### Computed Young's modulus and lattice parameter c of crystals with the hcp structure

Here we turn to 9 crystals with the hcp structure. Their Young's modulus and lattice parameter c, as listed in the table, come from calculations with PBEsol performed in the unnamed code.

| crystal | Young's modulus (GPa) | c (Å) |
|---|---|---|
| Ru | 545 | 4.25 |
| Re | 491 | 4.45 |
| Tc | 398 | 4.36 |
| Ni | 240 | 4.02 |
| Ti | 121 | 4.59 |
| Ag | 97 | 4.74 |
| Lu | 87 | 5.35 |
| Zr | 85 | 5.12 |
| Gd | 58 | 5.70 |

Of the crystals listed, Ru has the highest Young's modulus, at 545 GPa, and Gd the lowest, at 58 GPa. Crystals with a larger lattice parameter c tend to have a lower Young's modulus. A comparison of Re with Ni runs the other way. With 4.45 Å against 4.02 Å, the lattice parameter c of Re is larger, while its Young's modulus, 491 GPa against 240 GPa, is higher.